**A comparison of density of states near the Fermi level and defect formation energy across point defects in crystals that contain lithium**

For 12 point defects in crystals that contain lithium, the density of states near the Fermi level and defect formation energy were calculated with PBEsol using VASP, and the results are gathered in the following table.

```
crystal     crystal structure                                                                         defect  DOS within 0.4 eV of the Fermi level (states/eV per atom)  defect formation energy (eV)
LiLaIn6                P4/mmm                                            La-on-Li antisite, cell of 32 atoms                                                       0.48                         −1.14
Li7Sn2                   Cmmm                   Li-on-Sn antisite (next to 13 Li and 1 Sn), cell of 36 atoms                                                       0.22                         −0.24
LiMg7                   P-6m2  Mg-on-Li antisite, +0.5% biaxial strain in the (0001) plane, cell of 48 atoms                                                       0.39                          0.10
CaLi4MgSi2                R3m                     Li vacancy (next to 4 Li, 3 Mg and 3 Si), cell of 31 atoms                                                       0.22                          0.47
Li3GaIn                   R3m                                            Li-on-In antisite, cell of 35 atoms                                                       0.22                          0.61
LiZn                CsCl type                                                   Li vacancy, cell of 31 atoms                                                       0.31                          0.72
Li4RhH4                  I4/m                                                    H vacancy, cell of 35 atoms                                                       0.14                          0.98
LiB2C4                   Amm2                                             B-on-Li antisite, cell of 28 atoms                                                       0.12                          1.76
LiCoAs                 P4/nmm                                               C interstitial, cell of 25 atoms                                                       0.59                          2.09
LiGa2Ir                I4/mmm          Ir vacancy, +1.5% biaxial strain in the (001) plane, cell of 31 atoms                                                       0.40                          2.09
LiAl2Rh               Heusler                                                   Rh vacancy, cell of 31 atoms                                                       0.36                          3.18
Li2FeCl4                 Cmmm                                            Fe-on-Li antisite, cell of 28 atoms                                                       0.45                          3.46
```

The highest density of states near the Fermi level in the table is found for the C interstitial in LiCoAs, namely 0.59 states/eV per atom, and the lowest for the B-on-Li antisite in LiB2C4, namely 0.12 states/eV per atom. For the crystals considered here, knowing the density of states near the Fermi level says little about the defect formation energy, as no consistent relation between them can be seen. Each defect is neutral, and its energy is calculated for atoms exchanged with the pure elements.